Calculated defect formation energy, maximum shift of a host atom and outward shift of the neighbours of point defects in crystals that contain tin

I calculated the defect formation energy, maximum shift of a host atom and outward shift of the neighbours of 10 point defects in crystals that contain tin with PBE, running GPAW, and set out the values in the table below.

| crystal | crystal structure | defect | defect formation energy (eV) | max. shift of a host atom (Å) | mean outward shift of neighbours (Å) |
|---|---|---|---|---|---|
| SiGe6Sn3 | R3m | Sn vacancy (site 3 of 3), cell of 29 atoms | 1.858 | 0.524 | −0.5 |
| SiGe4SnN8 | C2/m | Si-on-Ge antisite (4-fold site), cell of 28 atoms | −1.514 | 0.089 | −0.1 |
| Sr2ZrSnO6 | I4/m | Zr-on-Sr antisite, cell of 30 atoms | 4.353 | 0.388 | −0.2 |
| TiSn3TeS7 | R3m | S vacancy (site 3 of 3), cell of 23 atoms | 1.060 | 0.207 | 0.2 |
| Ge5Sn3 | P3m1 | Sn-on-Ge antisite (site 4 of 5), cell of 32 atoms | −0.018 | 0.121 | 0.1 |
| Si2GeSn | P3m1 | Si-on-Sn antisite, cell of 36 atoms | −0.334 | 0.182 | −0.2 |
| Ge7Sn | Pmm2 | Ge-on-Sn antisite, cell of 32 atoms | −0.141 | 0.127 | −0.1 |
| SnBiSbTe4 | – | Sn vacancy, sheet, cell of 27 atoms | 1.478 | 0.378 | −0.1 |
| BaSn2PbF8 | – | F vacancy (site 3 of 4), sheet, cell of 23 atoms | 4.945 | 0.561 | 0.0 |
| SiGe2SnO8 | Cmm2 | O vacancy (next to 2 Ge and 1 Sn), cell of 23 atoms | 3.961 | 0.285 | −0.1 |

On the whole, crystals with a larger maximum shift of a host atom also have a higher defect formation energy, although the rule is not without exceptions. I note an exception in the Si-on-Sn antisite in Si2GeSn and the Sn-on-Ge antisite in Ge5Sn3. Although the Si-on-Sn antisite in Si2GeSn has a larger maximum shift of a host atom (0.182 Å) than the Sn-on-Ge antisite in Ge5Sn3 (0.121 Å), its defect formation energy of −0.334 eV is lower than the −0.018 eV found for the Sn-on-Ge antisite in Ge5Sn3. The defects are neutral, and their energies are for atoms exchanged with the pure elements.